Calculated maximum zone-centre phonon frequencies without LO shift of 8 crystals that contain phosphorus (MACE-MPA-0, MACE). The mean atomic mass column comes from the formula alone.

| crystal | structure | mean atomic mass (u) | max. phonon at Γ, no LO shift (cm⁻¹) |
|---|---|---|---|
| Al2Ga2PN3 | P3m1 | 33.30 | 671.04 |
| TiPtSiP | P4/nmm | 75.50 | 284.60 |
| GaRu2P | P2_1 | 75.71 | 373.26 |
| Al3SbAsP | P3m1 | 51.43 | 420.47 |
| In6PN5 | Cm | 65.83 | 518.30 |
| Cd2Ge2Sb3P | C2 | 95.79 | 285.75 |
| LiTlSnP2 | P-4m2 | 78.40 | 272.60 |
| BaFe2BiP | I4mm | 97.79 | 371.12 |

Al2Ga2PN3 has the highest maximum zone-centre phonon frequency without LO shift (671.04 cm⁻¹), LiTlSnP2 the lowest maximum zone-centre phonon frequency without LO shift (272.60 cm⁻¹). On the whole, the mean atomic mass is lower where the maximum zone-centre phonon frequency without LO shift is higher. BaFe2BiP is an exception: its maximum zone-centre phonon frequency without LO shift is higher than that of TiPtSiP (371.12 cm⁻¹ against 284.60 cm⁻¹), yet its mean atomic mass is higher (97.79 u against 75.50 u).